The table below gives the bulk modulus and shear modulus of 12 elemental crystals. All values were obtained from SevenNet-l3i5 calculations carried out in SevenNet 0.13.0.

\begin{tabular}{lrr}
\hline
crystal & bulk modulus (GPa) & shear modulus (GPa) \\
\hline
Ge (P6\_3/mmc) & 56.0 & 26.01 \\
Au (fcc) & 139.0 & 9.85 \\
Ru (fcc) & 318.5 & 91.81 \\
Ge (I4\_1/amd) & 61.4 & 13.32 \\
Fe (bcc) & 103.1 & 56.67 \\
Ge (Ia-3) & 50.4 & 13.49 \\
Mo (bcc) & 271.6 & 32.81 \\
Cr (bcc) & 256.3 & 87.68 \\
Mg (fcc) & 35.7 & 9.10 \\
Bi (Pm-3m) & 50.5 & 11.98 \\
Al (P6\_3/mmc) & 75.1 & 16.83 \\
Ni (fcc) & 216.5 & 85.90 \\
\hline
\end{tabular}

Broadly speaking, the shear modulus follows the bulk modulus: where one is higher, the other is usually higher. Au and Ge (P6_3/mmc) depart from this pattern: with 139.0 GPa against 56.0 GPa, Au has the higher bulk modulus, yet its shear modulus of 9.85 GPa is lower than the 26.01 GPa found for Ge (P6_3/mmc). Values of the shear modulus range from 9.10 GPa for Mg to 91.81 GPa for Ru.